Elastic constant C12, formation energy and Poisson's ratio across crystals of space group I-4

Take 12 crystals of space group I-4. Their elastic constant C12, formation energy and Poisson's ratio, as listed below, were obtained from PBEsol calculations in Quantum ESPRESSO 7.5.

```
crystal      C12 (GPa)  formation energy (eV/atom)  Poisson's ratio
Zn2InPN4           132                      -0.387            0.295
MgIn2GeN4          122                      -0.336            0.298
Mg2SiSnN4          102                      -0.847            0.284
Al4SeC2S            78                      -0.489            0.260
AlCd2CuSe4          54                      -0.573            0.347
AlCdCuHgSe4         53                      -0.484            0.349
ZnAlInSe4           36                      -0.675            0.267
LiAlGeO4            33                      -2.301            0.259
CaAl2Se4            17                      -1.139            0.272
AlPS4                1                      -0.588            0.225
BAsO4              -12                      -1.706            0.189
SiGeO4             -17                      -2.266            0.163
```

The formation energy and the elastic constant C12 tend to move together. A higher formation energy usually comes with a higher elastic constant C12. There can be exceptions. AlCdCuHgSe4 and Mg2SiSnN4 break the pattern. The formation energy of AlCdCuHgSe4 is higher: -0.484 eV/atom against -0.847 eV/atom. But its elastic constant C12 is lower: 53 GPa against 102 GPa. In the table, MgIn2GeN4 has the highest formation energy. That value is -0.336 eV/atom. At the other end sits LiAlGeO4, with -2.301 eV/atom.